## Computed maximum atomic spin moment and maximum gap near the Fermi level of point defects in crystals that contain magnesium

Here we have 12 point defects in crystals that contain magnesium. Their maximum atomic spin moment and maximum gap near the Fermi level were computed with PBEsol, using Quantum ESPRESSO.

| crystal | crystal structure | defect | max. spin moment of an atom (μB) | max. gap near the Fermi level (eV) |
|---|---|---|---|---|
| MgZnCdO3 | P3m1 | Cu-doped, cell of 24 atoms | 0.6 | 0.22 |
| MgZnSe2 | R3m | 7.14% P | 0.2 | 1.34 |
| MgMnO2 | C2/m | Cr-doped, cell of 32 atoms | 4.0 | 0.75 |
| MgMnO3 | R-3 | Sn-doped, cell of 40 atoms | 2.3 | 1.54 |
| Mg2ZnCdO4 | R-3m | Cd vacancy, cell of 31 atoms | 0.2 | 2.10 |
| Mg2VBr6 | P-31m | Cd-doped, cell of 27 atoms | 2.5 | 0.85 |
| MgV2O6 | C2/m | 16.7% N | 0.5 | 1.05 |
| Mg2TiSiO6 | R3 | Nb-doped, cell of 40 atoms | 0.2 | 3.48 |
| MgZnO2 | C2 | Mg vacancy (site 2 of 3), cell of 35 atoms | 0.4 | 1.61 |
| MgTe | wurtzite | Mg vacancy, cell of 35 atoms | 0.2 | 2.16 |
| Mg4ZrTiO8 | C2/m | Mg vacancy (6-fold site), cell of 27 atoms | 0.5 | 2.14 |
| Cs2MgZnF6 | Fm-3m | Sb-doped, cell of 40 atoms | 0.2 | 4.67 |

At one end of the maximum gap near the Fermi level range we find Sb-doped Cs2MgZnF6 with 4.67 eV, and at the other end Cu-doped MgZnCdO3 with 0.22 eV. As a rule, crystals with a larger maximum atomic spin moment here have a smaller maximum gap near the Fermi level, though not every pair follows it. Look at the Mg vacancy in Mg4ZrTiO8 and MgZnSe2 with 7.14% P to see that the rule is not strict: the Mg vacancy in Mg4ZrTiO8 has a larger maximum atomic spin moment (0.5 μB against 0.2 μB), but a larger maximum gap near the Fermi level (2.14 eV against 1.34 eV).